Crystals that contain oxygen: minimum direct gaps

For 7 crystals that contain oxygen, minimum direct gaps were computed at the HSE12s level with VASP 6.6.1, as listed below. Before the calculations, each structure was relaxed using r2SCAN. Mean atomic mass comes from the formula, not from the calculations.

| crystal | structure | minimum direct gap (eV) | mean atomic mass (u) |
|---|---|---|---|
| LaAlO3 | R-3c | 5.628 | 42.78 |
| BaSnO3 | R-3 | 5.047 | 60.81 |
| LiAl2AgO4 | P-6m2 | 4.743 | 29.10 |
| Al2CuAgO4 | P-6m2 | 3.687 | 36.17 |
| CaSnO3 | R-3 | 5.346 | 41.36 |
| Hf2N2O | I4/mmm | 3.478 | 80.20 |
| KNbO3 | R3m | 4.870 | 36.00 |

The minimum direct gap is largest for LaAlO3 at 5.628 eV and smallest for Hf2N2O at 3.478 eV. In this set, mean atomic mass shows no clear dependence on minimum direct gap.